**Crystals of space group Pm compared by minimum optical phonon frequency, bulk modulus, longitudinal speed of sound and formation energy**

Using PET-MAD-S 1.6 as implemented in UPET, we obtain the minimum optical phonon frequency, bulk modulus, longitudinal speed of sound and formation energy of 18 crystals of space group Pm, shown in the table.

| crystal | min. optical phonon at Γ (cm⁻¹) | bulk modulus (GPa) | longitudinal speed of sound (km/s) | formation energy (eV/atom) |
|---|---|---|---|---|
| Hg6TeSe3S2 | 15.7 | 46.93 | 2.879 | -0.226 |
| ZnCd3Te4 | 25.0 | 39.76 | 3.212 | -0.574 |
| In3B5As8 | 46.3 | 29.32 | 3.474 | 0.172 |
| Ga8Sb2As3P3 | 48.9 | 63.87 | 4.874 | -0.379 |
| ZrPd3Si3Ge | 56.4 | 125.28 | 4.880 | -0.421 |
| Hf2Te3Se | 57.5 | 19.38 | 2.295 | -1.136 |
| Pd2Pt2Si3Ge | 58.8 | 154.51 | 4.885 | -0.577 |
| Ge4Te3Se | 59.2 | 30.60 | 3.235 | -0.062 |
| Pd3PtGe4 | 71.9 | 123.10 | 4.308 | -0.437 |
| GaIn3N4 | 87.2 | 148.94 | 5.892 | -0.228 |
| ZrHfPdSi | 87.5 | 141.76 | 4.655 | -0.712 |
| Zr3Hf5Si8 | 88.6 | 135.64 | 5.522 | -0.908 |
| HfTaC2 | 91.7 | 237.13 | 5.714 | -0.951 |
| Al2InSbN4 | 99.3 | 137.72 | 5.875 | -0.560 |
| Ga3SbN4 | 102.9 | 123.56 | 5.538 | -0.145 |
| Ta2W2Si5Ge3 | 116.4 | 167.84 | 5.860 | -0.184 |
| Si5C7 | 155.1 | 221.10 | 11.946 | 0.485 |
| Ti3NbSi4 | 159.8 | 149.41 | 7.657 | -0.780 |

The longitudinal speed of sound mostly increases along with the bulk modulus: a higher bulk modulus usually comes with a higher longitudinal speed of sound. Pd2Pt2Si3Ge departs from this trend: its bulk modulus is higher than that of Al2InSbN4 (154.51 GPa against 137.72 GPa), yet its longitudinal speed of sound is lower (4.885 km/s against 5.875 km/s). ZrHfPdSi and Ga3SbN4 form a further counterexample. Although ZrHfPdSi has the higher bulk modulus (141.76 GPa versus 123.56 GPa), it has a lower longitudinal speed of sound, with 4.655 km/s against 5.538 km/s for Ga3SbN4. These calculations leave open whether all the crystals can be made, since some of them are known only from theory.